Calculated values of electron affinity and band gap: films that contain lead

Calculated electron affinity and band gap are given below for 16 films that contain lead. All values were obtained with PBE using VASP 6.6.1. These calculations start from structures that had already been relaxed with PBEsol.

```
crystal          crystal structure                    film  electron affinity (eV)  band gap (eV)
SrPbF4(110)                      –  8 Å, Pb at the surface                   1.712           4.41
PbF2(001)               P2_12_12_1                  16.1 Å                   2.271           4.15
PbSO3(010)                  P2_1/m                  10.6 Å                   3.005           3.14
CdPbO2(010)                 P2_1/m                   6.0 Å                   2.939           1.99
CdPbTeSe(11-20)                R3m                   6.4 Å                   3.268           1.63
Pb2TeS(010)                   C2/m                   4.4 Å                   3.261           1.51
Pb5SeS4(11-20)                R-3m                   8.4 Å                   3.330           1.24
Pb3Te2S(100)                I4/mmm                   4.5 Å                   3.589           1.11
Pb5Te2Se2S(010)                R3m                   8.8 Å                   3.691           1.02
Pb2TeSe(11-20)                R-3m                   8.9 Å                   3.754           0.94
SnPb2TeSe2(010)               Imm2                   6.2 Å                   3.190           0.92
SnPbTeS(11-20)                 R3m                   8.6 Å                   3.611           0.86
SnPb4Se5(010)                 R-3m                   8.6 Å                   3.664           0.82
SnPbTeSe(11-20)                R3m                   8.8 Å                   3.794           0.75
GePb2C(11-20)                  R3m                   4.0 Å                   3.909           0.51
PbS2(100)                   I4/mcm                  12.1 Å                   4.279           0.40
```

There is a broad tendency for the electron affinity to fall as the band gap rises, with some exceptions. Compare Pb5SeS4(11-20) and SnPb2TeSe2(010): the band gap is larger for Pb5SeS4(11-20) (1.24 eV as opposed to 0.92 eV), yet the electron affinity of Pb5SeS4(11-20) is larger, at 3.330 eV against 3.190 eV. The electron affinity is largest for PbS2(100), at 4.279 eV, and smallest for SrPbF4(110), at 1.712 eV.